## Table of formation energy, density and volume per atom for crystals of space group C2/m that contain bismuth

Here we list formation energy, density and volume per atom for 9 crystals of space group C2/m that contain bismuth. The calculations used r2SCAN and were run in the unnamed plane-wave code.

| crystal | formation energy (eV/atom) | density (g/cm³) | volume per atom (Å³) |
|---|---|---|---|
| Ba2SrCaCu4Bi4 | -0.6380 | 7.258 | 28.5 |
| Cs2BiSbTe4 | -0.6752 | 5.651 | 40.7 |
| Co2CuBiO4 | -0.9971 | 8.354 | 11.3 |
| Cd2Ag3BiO6 | -0.8067 | 7.523 | 15.7 |
| Bi4SbIO4 | -0.8900 | 9.028 | 21.1 |
| Ba2SrCaAg4Bi4 | -0.7338 | 7.475 | 30.9 |
| Bi4PIO4 | -0.8921 | 8.733 | 20.1 |
| Bi4AsIO4 | -0.9136 | 8.984 | 20.4 |
| Ba2TaBiO6 | -2.7698 | 8.008 | 15.8 |

Crystals with a larger volume per atom mostly have a higher formation energy as well. There are exceptions. Bi4AsIO4 is an exception. Its volume per atom is larger than that of Cd2Ag3BiO6 (20.4 Å³ against 15.7 Å³). Yet its formation energy is lower: -0.9136 eV/atom against -0.8067 eV/atom. The formation energy is highest for Ba2SrCaCu4Bi4 and lowest for Ba2TaBiO6. The values are -0.6380 eV/atom and -2.7698 eV/atom. Down the group, the formation energy shows no steady trend: Bi4PIO4 -0.8921 eV/atom, Bi4AsIO4 -0.9136 eV/atom, Bi4SbIO4 -0.8900 eV/atom.